A comparison of electron affinity and ionisation energy among films that contain oxygen

This section collects the electron affinity and ionisation energy of 10 films that contain oxygen. Every value was obtained from PBE+D3(BJ) calculations carried out in SIESTA 5.4.2.

```
crystal,crystal structure,film,electron affinity (eV),ionisation energy (eV)
GaInO3(0001),R-3,9.4 Å,4.799,6.5
ZnCdO2(11-20),R3m,10.1 Å,4.735,5.5
Ag2O(111),Pn-3m,5.6 Å,4.564,5.2
BaBiBrO2(100),I4mm,4.1 Å,2.828,5.3
Ba2LaSbO6(010),C2/m,9.1 Å,2.628,4.8
MgSiO3(10-11),R-3,8.0 Å,2.108,5.3
RbAlO2(010),Pna2_1,4.0 Å,1.766,4.1
La2O3(0001),P-3m1,5.9 Å,1.441,5.5
Li2SO4(001),P2_1/c,8.0 Å,1.277,7.1
Li2O(110),antifluorite,11.5 Å,1.058,4.9
```

The two ends of the range in electron affinity are marked by GaInO3(0001), with 4.799 eV, and by Li2O(110), with 1.058 eV. Within this set, the electron affinity of a crystal gives little indication of its ionisation energy.